### Results for crystals of three elements: band gap and maximum atomic spin moment

The table lists the band gap and maximum atomic spin moment of 17 crystals of three elements, calculated with LDA+U in GPAW. A prior relaxation with rev-vdW-DF2 provided the crystal structures for these calculations.

```
crystal          band gap (eV)  max. spin moment of an atom (μB)
MnPTe3 (C2/m)            0.000                             3.856
MgCu3O4 (Amm2)           0.000                             0.698
Li2Co3F8 (R-3m)          0.000                             2.697
MnGeO2 (P4mm)            0.000                             4.146
CuSn7O8 (Cm)             0.000                             0.408
MnGeO3 (R-3)             0.381                             3.019
MnOF (Pnma)              0.401                             3.820
MnSeO4 (Cmcm)            0.865                             4.489
MnSeO4 (Pnma)            0.877                             4.488
FeClO (Pmmn)             0.966                             4.086
MnPSe3 (C2/m)            1.183                             4.364
FeH2O2 (P-3m1)           1.523                             3.610
NiSiF6 (P4/mmm)          1.592                             1.805
MnPS3 (C2/m)             1.934                             4.364
VPbO3 (P4mm)             1.961                             1.005
Cr2Cl3F3 (R3)            2.731                             2.883
MnPO3 (C2/m)             2.839                             4.475
```

The data give no sign of a clear connection between band gap and maximum atomic spin moment.